**Table of calculated surface energy, band gap and mean nearest-neighbour distance for films with (010) faces**

We calculated the surface energy, band gap and mean nearest-neighbour distance of 9 films with (010) faces using PBE as implemented in VASP, and the results are collected in the following table.

| crystal | crystal structure | film | surface energy (J/m²) | band gap (eV) | mean nearest-neighbour distance (Å) |
|---|---|---|---|---|---|
| PdBiSb(010) | P-1 | 10.9 Å | 0.353 | 0.000 | 2.7669 |
| BaSnS2(010) | P2_1/c | 6.2 Å | 0.175 | 1.998 | 2.7037 |
| W3Mo(010) | Immm | 9.0 Å | 3.142 | 0.000 | 2.6885 |
| NbW2Mo3(010) | Cmm2 | 4.5 Å | 2.760 | 0.000 | 2.5694 |
| K2TaAgS4(010) | Fddd | 10.1 Å | 0.201 | 1.693 | 2.5455 |
| AlIn4SbP4(010) | Cm | 6.3 Å | 0.574 | 0.631 | 2.5181 |
| NiPtSi2(010) | Pmc2_1 | 5.9 Å | 1.927 | 0.000 | 2.3246 |
| GeSnO4(010) | P2_1/c | 7.0 Å | 0.887 | 1.677 | 1.9047 |
| TiGeO4(010) | Cmmm | 16.3 Å | 0.830 | 1.044 | 1.8971 |

Across the table, the band gap generally runs opposite to the surface energy: where the surface energy is higher, the band gap is usually smaller. Not all pairs follow the trend. For GeSnO4(010), the surface energy is higher than for PdBiSb(010) (0.887 J/m² against 0.353 J/m²), while the band gap of GeSnO4(010) (1.677 eV) is larger than that of PdBiSb(010) (0.000 eV).